Crystals that contain cobalt: volume per atom, density and formation energy

The table below gives the volume per atom, density and formation energy of 12 crystals that contain cobalt. All values were obtained from PBEsol calculations carried out in VASP. Calculations of this kind do not show whether all of these crystals can be made, and some of them exist only on paper.

| crystal | volume per atom (Å³) | density (g/cm³) | formation energy (eV/atom) |
|---|---|---|---|
| NaLiAlCoO4 (Cm) | 8.8 | 4.3 | -2.0853 |
| ZrCoRuSi2 (I-4m2) | 14.3 | 7.1 | -0.8340 |
| Al5CoNi4 (Cmmm) | 11.6 | 6.1 | -0.6646 |
| Co2SO (P3m1) | 12.1 | 5.7 | -0.5676 |
| Al4CoIr (P4/mmm) | 15.8 | 6.3 | -0.5470 |
| FeCo2PtB4 (Pm) | 8.3 | 10.3 | -0.3305 |
| Nb7Co6 (R-3m) | 13.8 | 9.3 | -0.2198 |
| TiAl3Co3W (R-3m) | 12.9 | 7.9 | -0.2006 |
| CoCu2Ag3Sn6 (P-3m1) | 19.9 | 8.5 | -0.0190 |
| Co3PtRh (R3m) | 12.3 | 12.9 | 0.0748 |
| CoSn (CsCl type) | 15.0 | 9.9 | 0.0767 |
| Co3Ni3Cu2 (Pmm2) | 10.6 | 9.4 | 0.0776 |

Co3Ni3Cu2 shows the highest formation energy (0.0776 eV/atom) and NaLiAlCoO4 the lowest (-2.0853 eV/atom). A higher formation energy is, on the whole, accompanied by a higher density. This tendency is not without exceptions. CoCu2Ag3Sn6 has a higher formation energy than FeCo2PtB4 (-0.0190 eV/atom against -0.3305 eV/atom), yet its density is lower (8.5 g/cm³ against 10.3 g/cm³). A further exception is Co2SO: its formation energy of -0.5676 eV/atom is higher than that of ZrCoRuSi2 (-0.8340 eV/atom), yet its density, 5.7 g/cm³, is lower than the 7.1 g/cm³ found for ZrCoRuSi2. Crystals that contain aluminium, of which there are 4, show a mean formation energy of -0.8744 eV/atom, against -0.2177 eV/atom for the rest of the table.